**Volume per atom, formation energy and effective hole mass of crystals that contain iodine**

The table lists the volume per atom, formation energy and effective hole mass of 6 crystals that contain iodine. All values were calculated with LAK in VASP 6.6.1.

| crystal | volume per atom (Å³) | formation energy (eV/atom) | hole mass (mₑ) |
|---|---|---|---|
| K4ICl3 (Pm-3m) | 34.3 | -2.13 | 1.33 |
| K2IBr (P4/mmm) | 40.0 | -1.95 | 1.12 |
| K4I3Cl (Pm-3m) | 41.2 | -1.91 | 1.11 |
| Cs2NaI3 (P-3m1) | 49.4 | -1.76 | 1.40 |
| Li4I3Br (Pm-3m) | 26.8 | -1.54 | 0.82 |
| Cs2AgSbI6 (Fm-3m) | 45.5 | -1.12 | 0.34 |

The formation energy ranges from -2.13 eV/atom for K4ICl3 to -1.12 eV/atom for Cs2AgSbI6. The formation energy and the effective hole mass tend to move in opposite directions. A higher formation energy mostly goes with a smaller effective hole mass.

The tendency does not hold for Cs2NaI3 and K2IBr. The formation energy of Cs2NaI3 is higher (-1.76 eV/atom, against -1.95 eV/atom for K2IBr). Its effective hole mass is larger (1.40 mₑ, against 1.12 mₑ). Among the crystals, 3 contain potassium. On average, their formation energy is -2.00 eV/atom. The remaining crystals average -1.47 eV/atom.